## Sheets that contain selenium: calculated electron affinity, effective electron mass, effective hole mass and ionisation energy

The following table contains calculated values of the electron affinity, effective electron mass, effective hole mass and ionisation energy for 10 sheets that contain selenium. The calculations were performed in VASP with r2SCAN+rVV10. The geometries were taken from an earlier relaxation with PBE+D3(BJ).

```
crystal            form  electron affinity (eV)  electron mass (mₑ)  hole mass (mₑ)  ionisation energy (eV)
Bi2TeSe2       3 layers                    4.79                 0.1            0.30                    5.67
Sb2TeSeS       2 layers                    4.54                 0.1            0.76                    5.02
BiSbTe2Se  single layer                    4.31                 0.1            0.53                    5.29
Ga2InSe2S  single layer                    3.86                 0.2            2.48                    6.19
ZrHf3Se8       2 layers                    5.14                 0.3            0.20                    5.81
Sn2SeS3        2 layers                    5.29                 0.4            0.47                    6.75
Ta2Se5         2 layers                    5.49                 0.4            0.51                    6.37
Hf2SeS3    single layer                    5.12                 0.4            0.24                    6.27
MoSeS      single layer                    3.99                 0.5            0.64                    5.77
WMoSe4         2 layers                    3.96                 0.7            1.19                    5.23
```

The effective hole mass tends to decrease as the electron affinity increases. Crystals whose electron affinity is larger mostly show a smaller effective hole mass. The tendency is not followed by Ta2Se5 and Hf2SeS3. Here Ta2Se5 has the larger electron affinity, 5.49 eV compared with 5.12 eV, while its effective hole mass of 0.51 mₑ is larger than the value of 0.24 mₑ for Hf2SeS3. At 2.48 mₑ, the effective hole mass of Ga2InSe2S is the largest in this set. That of ZrHf3Se8, at 0.20 mₑ, is the smallest.